Results for crystals that contain iodine: band gap, mean nearest-neighbour distance and density

We computed band gap, mean nearest-neighbour distance and density with GFN1-xTB in tblite 0.8.0 for 11 crystals that contain iodine, and the table gives the results.

```
crystal          band gap (eV)  mean nearest-neighbour distance (Å)  density (g/cm³)
Ag2IBr (P4/mmm)          1.435                               2.9748            6.480
Ag2IBr (Imm2)            1.503                               2.9535            6.484
Ag2IBr (P4mm)            2.439                               2.8699            5.979
CdAg2I4 (I-42m)          2.747                               2.8329            5.232
Ag2HgI4 (I-4)            3.265                               2.8260            5.891
Ag2HgI4 (P-42m)          3.243                               2.8256            5.702
Cu3IBr2 (P-3m1)          1.294                               2.7672            6.146
Cu2HgI4 (I-42m)          2.874                               2.7053            5.919
Cu2HgI4 (P-42m)          2.637                               2.7037            5.823
Cu3I2Br (Cc)             2.480                               2.5999            5.184
Cu3I2Br (Imm2)           2.462                               2.5994            5.184
```

As a rule, crystals with a higher density here also have a larger mean nearest-neighbour distance, though not every pair follows it. The tendency does not hold for Cu2HgI4 (I-42m) compared with CdAg2I4. Although the density of Cu2HgI4 (I-42m) is higher, at 5.919 g/cm³ against 5.232 g/cm³, its mean nearest-neighbour distance of 2.7053 Å is smaller than the 2.8329 Å of CdAg2I4.